Band gaps of crystals of four elements

The band gaps of 12 crystals of four elements, calculated at the WC level with FLEUR MaX-R8.1, are listed in the table. All calculations were carried out on structures previously relaxed with HSE06. The mean atomic mass is not a calculated result but follows directly from the chemical formula. With WC, band gaps are generally underestimated relative to measurement.

```json
[
  {"crystal": "Ba2LaRuO6 (R-3)", "band gap (eV)": 0.164, "mean atomic mass (u)": 61.1},
  {"crystal": "Ca3Zr2HfN6 (C2/m)", "band gap (eV)": 0.410, "mean atomic mass (u)": 47.1},
  {"crystal": "Zn2GaAgSe4 (I-42m)", "band gap (eV)": 0.573, "mean atomic mass (u)": 78.0},
  {"crystal": "MgBeGe2P4 (I-4)", "band gap (eV)": 1.106, "mean atomic mass (u)": 37.8},
  {"crystal": "Mg2NbAlO6 (Fm-3m)", "band gap (eV)": 1.778, "mean atomic mass (u)": 26.4},
  {"crystal": "TiZn2PbO6 (R3)", "band gap (eV)": 1.812, "mean atomic mass (u)": 48.2},
  {"crystal": "YAl2Cu3O6 (C2/m)", "band gap (eV)": 1.947, "mean atomic mass (u)": 35.8},
  {"crystal": "NbAlPb2O6 (Fm-3m)", "band gap (eV)": 2.563, "mean atomic mass (u)": 63.0},
  {"crystal": "Rb2KNb3O9 (P3m1)", "band gap (eV)": 2.676, "mean atomic mass (u)": 42.2},
  {"crystal": "LaLuAl2O6 (P4/mmm)", "band gap (eV)": 3.203, "mean atomic mass (u)": 46.4},
  {"crystal": "La2MgSiO6 (R-3)", "band gap (eV)": 3.987, "mean atomic mass (u)": 42.6},
  {"crystal": "La2MgHfO6 (R-3)", "band gap (eV)": 4.303, "mean atomic mass (u)": 57.7}
]
```

The band gaps are not ordered in any evident manner by the mean atomic masses. Ca3Zr2HfN6 and LaLuAl2O6 have nearly the same mean atomic mass (47.1 u and 46.4 u) but clearly different band gaps (0.410 eV and 3.203 eV). The mean band gap is 2.493 eV for the 9 members that contain oxygen and 0.696 eV for the remainder of the set. Among the crystals listed, La2MgHfO6 exhibits the largest band gap, at 4.303 eV, while Ba2LaRuO6 exhibits the smallest, at 0.164 eV.